Minimum direct gap, electron affinity and ionisation energy for films with (11-20) faces

Listed: 9 films with (11-20) faces, with their minimum direct gap, electron affinity and ionisation energy from LDA calculations in CP2K. The crystal structures were relaxed beforehand with PBEsol.

| crystal | crystal structure | film | minimum direct gap (eV) | electron affinity (eV) | ionisation energy (eV) |
|---|---|---|---|---|---|
| VGaC2(11-20) | R3m | 6.6 Å | 0.6 | 4.2 | 4.6 |
| NaSbTe2(11-20) | R-3m | 10.9 Å | 0.5 | 4.3 | 4.8 |
| PbS(11-20) | NiAs type | 12.2 Å | 0.6 | 4.1 | 4.5 |
| SiGe3(11-20) | P3m1 | 9.9 Å, H-capped | 1.4 | 3.1 | 4.3 |
| CuH(11-20) | wurtzite | 5.7 Å | 1.5 | 3.9 | 4.6 |
| GaInP2(11-20) | R3m | 4.0 Å | 2.0 | 3.9 | 5.7 |
| ZrSiC2(11-20) | R3m | 8.2 Å | 0.8 | 3.3 | 4.0 |
| SiGe(11-20) | R-3m | 3.9 Å, H-capped | 2.1 | 2.7 | 4.9 |
| ScGaN2(11-20) | R-3m | 6.2 Å | 1.1 | 3.3 | 4.4 |

Range of the minimum direct gap: from 0.5 eV for NaSbTe2(11-20) to 2.1 eV for SiGe(11-20). Crystals with a larger minimum direct gap mostly have a smaller electron affinity. CuH(11-20) and ZrSiC2(11-20) go against this. CuH(11-20) has the larger minimum direct gap (1.5 eV against 0.8 eV), yet its electron affinity is larger: 3.9 eV against 3.3 eV. A further counterexample is GaInP2(11-20) compared with SiGe3(11-20). Its minimum direct gap is larger (2.0 eV against 1.4 eV), and its electron affinity is nevertheless larger (3.9 eV against 3.1 eV).